# Density of states near the Fermi level, distance to the site's neighbours and change in volume per atom in niobium-doped crystals

The table lists the density of states near the Fermi level, distance to the site's neighbours and change in volume per atom of 13 niobium-doped crystals. All values were calculated with HSE06 in the unnamed code.

| crystal | crystal structure | defect | DOS within 0.4 eV of the Fermi level (states/eV per atom) | mean distance to neighbours (Å) | change in volume (%) |
|---|---|---|---|---|---|
| ZrB2 | P6/mmm | Nb-doped, cell of 24 atoms | 0.13 | 2.5050 | -1.450 |
| HfSi2 | Cmcm | Nb-doped, cell of 30 atoms | 0.24 | 2.7472 | -0.955 |
| Au5Sn | R32 | Nb-doped, cell of 24 atoms | 0.30 | 2.9318 | 0.017 |
| Bi | R-3m | Nb-doped, cell of 32 atoms | 0.32 | 2.9923 | -4.399 |
| Al | Immm | Nb-doped, cell of 48 atoms | 0.38 | 2.8097 | 0.123 |
| Au | fcc | Nb-doped, cell of 27 atoms | 0.38 | 2.8866 | 0.117 |
| Zr5Si3 | P6_3/mcm | Nb-doped, cell of 32 atoms | 0.38 | 2.7670 | -0.872 |
| W2B | I4/mcm | Nb-doped, cell of 24 atoms | 0.41 | 2.7738 | 0.617 |
| Ir3W | P6_3/mmc | Nb-doped, cell of 24 atoms | 0.41 | 2.7409 | 0.391 |
| Ti2Cu | I4/mmm | Nb-doped, cell of 27 atoms | 0.46 | 2.8248 | 0.417 |
| Sc2C | CdI2 type | Nb-doped, cell of 27 atoms | 0.58 | 2.1074 | -1.731 |
| V3Ni | Pm-3n | Nb-doped, cell of 32 atoms | 0.83 | 2.7337 | 1.370 |
| V3Pd | Pm-3n | Nb-doped, cell of 32 atoms | 0.87 | 2.8182 | 1.228 |

Nb-doped V3Pd has the highest density of states near the Fermi level in the table, 0.87 states/eV per atom. Nb-doped ZrB2 has the lowest density of states near the Fermi level, 0.13 states/eV per atom. There is a positive tendency. Where the density of states near the Fermi level is higher, the change in volume per atom is mostly larger too. Compare Nb-doped Sc2C and Nb-doped Al. The density of states near the Fermi level of Nb-doped Sc2C is higher: 0.58 states/eV per atom against 0.38 states/eV per atom. But its change in volume per atom is smaller: -1.731 % against 0.123 %.